Here are the work function and density of states near the Fermi level of 8 films that contain silicon, as obtained from rVV10 calculations with VASP. All geometries come from an earlier relaxation with PBEsol.

```
crystal           crystal structure                     film  work function (eV)  DOS within 0.2 eV of the Fermi level (states/eV per atom)
TiVSi4(010)                    Amm2                    3.5 Å                 4.7                                                       1.22
VSi2(0001)                   P6_422                   10.5 Å                 4.3                                                       0.90
TiPtSi2(010)                      –  11 Å, Si at the surface                 4.2                                                       0.76
Ti2AlPt2Si3(010)                  –  11 Å, Al at the surface                 4.3                                                       0.75
ZrTiSi4(010)                   Amm2                    7.2 Å                 4.5                                                       0.68
ThCo2Si2(100)                I4/mmm                    8.0 Å                 4.2                                                       0.57
NiSi(001)                      Pmmn                   14.0 Å                 4.6                                                       0.40
MoSi2(001)                   I4/mmm                   15.6 Å                 4.6                                                       0.25
```

There is no clear trend between the work function and the density of states near the Fermi level here. The extremes of the density of states near the Fermi level are TiVSi4(010) at 1.22 states/eV per atom and MoSi2(001) at 0.25 states/eV per atom.